This table covers density, band gap and lattice parameter a for 6 crystals with the Heusler structure. The numbers come from calculations. They were run in VASP with r2SCAN+D3(BJ). The atomic mass column needs no calculation. The formula fixes it.

| crystal | density (g/cm³) | mean atomic mass (u) | band gap (eV) | a (Å) |
|---|---|---|---|---|
| LiAlAg2 | 6.9 | 62.42 | 0.00 | 6.2192 |
| LiGaAg2 | 8.0 | 73.10 | 0.00 | 6.2407 |
| Ca2AuP | 5.8 | 77.03 | 0.55 | 7.0769 |
| LiAg2Sb | 7.8 | 86.11 | 0.00 | 6.6564 |
| Sr2AuP | 6.4 | 100.80 | 0.81 | 7.4619 |
| Ba2AuP | 7.0 | 125.65 | 0.90 | 7.8178 |

Here the band gap grows steadily: Ca2AuP 0.55 eV, Sr2AuP 0.81 eV, Ba2AuP 0.90 eV. The only change is one element, going down its group. There is a trend here. Where the lattice parameter a is larger, the band gap is mostly larger as well. Averages help here. The 3 crystals that contain phosphorus reach a mean band gap of 0.75 eV. The rest give a mean of 0.00 eV.